Calculated values of work function and density of states near the Fermi level for films with (001) faces

The table below lists the work function and density of states near the Fermi level of 11 films with (001) faces, as they were calculated with PBE in CP2K 2026.2. Before these calculations, the structures had been relaxed with a different method, PBEsol.

```
crystal,crystal structure,film,work function (eV),DOS within 0.2 eV of the Fermi level (states/eV per atom)
CoNiSiGe(001),P2_1/m,17.5 Å,4.4,0.444
ReSi(001),P2_13,4.8 Å,5.0,0.672
Nb5Te4(001),I4/m,7.3 Å,4.0,0.607
WO2(001),rutile,9.3 Å,3.3,0.322
ZrN(001),rock salt,15.9 Å,2.3,0.318
Ta3Si2Ge4(001),C222,6.7 Å,4.4,0.975
Ti2NbN3(001),Immm,18.2 Å,3.4,0.426
RhSn(001),P2_13,7.7 Å,4.5,0.619
LuS(001),rock salt,15.9 Å,2.3,0.340
HfC(001),rock salt,13.8 Å,4.0,0.144
Ta2NbSi6(001),C222,6.6 Å,4.3,0.816
```

The density of states near the Fermi level and the work function went largely together: a higher density of states near the Fermi level usually came with a larger work function. One exception was LuS(001): its density of states near the Fermi level was higher than that of HfC(001) (0.340 states/eV per atom against 0.144 states/eV per atom), yet its work function, 2.3 eV, was smaller than the 4.0 eV of HfC(001). Similarly, Ta3Si2Ge4(001) showed a higher density of states near the Fermi level than ReSi(001) (0.975 states/eV per atom and 0.672 states/eV per atom, respectively) and nevertheless a work function that was smaller (4.4 eV and 5.0 eV). Splitting the table into the 4 crystals that contain silicon and the rest gave mean values of the density of states near the Fermi level of 0.727 states/eV per atom and 0.397 states/eV per atom, respectively. The values of the density of states near the Fermi level spanned the range between HfC(001), with 0.144 states/eV per atom, and Ta3Si2Ge4(001), with 0.975 states/eV per atom.